Crystals of space group Cm: effective hole mass, maximum zone-centre phonon frequency without LO shift, formation energy and volume per atom

Using VASP 6.6.1 with PBEsol, we calculated the effective hole mass, maximum zone-centre phonon frequency without LO shift, formation energy and volume per atom of 14 crystals of space group Cm. Here are the numbers.

```
crystal       hole mass (mₑ)  max. phonon at Γ, no LO shift (cm⁻¹)  formation energy (eV/atom)  volume per atom (Å³)
ScAl3N4                  2.9                                733.46                     -1.5079                 11.34
Al2GaP2N                 0.5                                629.80                     -0.6154                 16.49
AlGa2AsP2                0.2                                429.74                     -0.4205                 21.03
Ga5SbAs2P2               0.1                                354.42                     -0.2863                 22.61
MgZnCd2S4                0.5                                348.62                     -0.8490                 22.78
Ge2TeS                   0.1                                208.87                     -0.1609                 22.79
Cu4I3Cl                  0.5                                206.97                     -0.2922                 24.32
Al2In3As3P2              0.1                                411.61                     -0.3034                 24.88
In6AsP5                  0.1                                333.16                     -0.1994                 25.84
In4AsP3                  0.1                                324.14                     -0.1969                 26.07
Al2Ga3Sb3As2             0.1                                338.07                     -0.1970                 26.27
Al4Sb3As                 0.2                                343.98                     -0.1715                 27.62
Cd3TeSeS                 0.1                                266.70                     -0.5033                 28.84
CsGeI2Br                 0.1                                159.68                     -1.0889                 39.23
```

On the whole, the volume per atom goes down as the maximum zone-centre phonon frequency without LO shift goes up: where the maximum zone-centre phonon frequency without LO shift is higher, the volume per atom is mostly smaller. One exception is Al4Sb3As compared with Ge2TeS: Al4Sb3As has the higher maximum zone-centre phonon frequency without LO shift of the two (343.98 cm⁻¹ against 208.87 cm⁻¹), yet its volume per atom is larger (27.62 Å³ against 22.79 Å³). On average, the maximum zone-centre phonon frequency without LO shift is 481.11 cm⁻¹ for the 6 crystals that contain aluminium and 275.32 cm⁻¹ for all others.